Given below: electron affinity, surface energy, ionisation energy and minimum direct gap of 11 films that contain silicon. All values were calculated with PBEsol, using Quantum ESPRESSO 7.5.

```
crystal         crystal structure    film  electron affinity (eV)  surface energy (J/m²)  ionisation energy (eV)  minimum direct gap (eV)
K2SiF6(110)                 Fm-3m   5.7 Å                    1.38                  0.176                     8.3                     6.92
Si2P2S(010)                Cmc2_1  12.5 Å                    4.38                  0.746                     5.6                     1.29
Si2GeC(100)                Pmn2_1   8.2 Å                    4.65                  0.811                     4.9                     0.46
CaLi2SiO4(100)              I-42m  10.1 Å                    2.95                  1.037                     6.9                     3.94
SiO2(110)                  C222_1   8.7 Å                    3.11                  1.082                     8.3                     5.23
Y2HfSiO7(010)                  Cm   9.2 Å                    1.80                  1.181                     5.7                     4.03
TiSiO4(001)                  P2/c   6.7 Å                    4.28                  1.318                     6.0                     1.94
HfSiO4(010)                  Cmmm   9.8 Å                    5.69                  1.524                     6.8                     1.15
TiSiN2O(010)                   Cc   5.8 Å                    3.28                  1.595                     5.3                     1.98
ZnSiN2(11-20)                R-3m   7.1 Å                    4.33                  2.344                     4.6                     0.28
Si2GeN4(010)               P2_1/m   4.5 Å                    5.24                  2.741                     6.0                     0.80
```

The minimum direct gap tends to be larger where the ionisation energy is higher. This does not hold for Si2GeN4(010) and TiSiN2O(010). The ionisation energy of Si2GeN4(010), 6.0 eV, exceeds the 5.3 eV of TiSiN2O(010), but the minimum direct gap of Si2GeN4(010) is smaller: 0.80 eV against 1.98 eV. Likewise, HfSiO4(010) has a higher ionisation energy than Y2HfSiO7(010) (6.8 eV compared with 5.7 eV), whereas its minimum direct gap is smaller (1.15 eV compared with 4.03 eV). CaLi2SiO4(100) and HfSiO4(010): ionisation energy 6.9 eV and 6.8 eV, minimum direct gap 3.94 eV and 1.15 eV. Almost equal in the one, clearly apart in the other.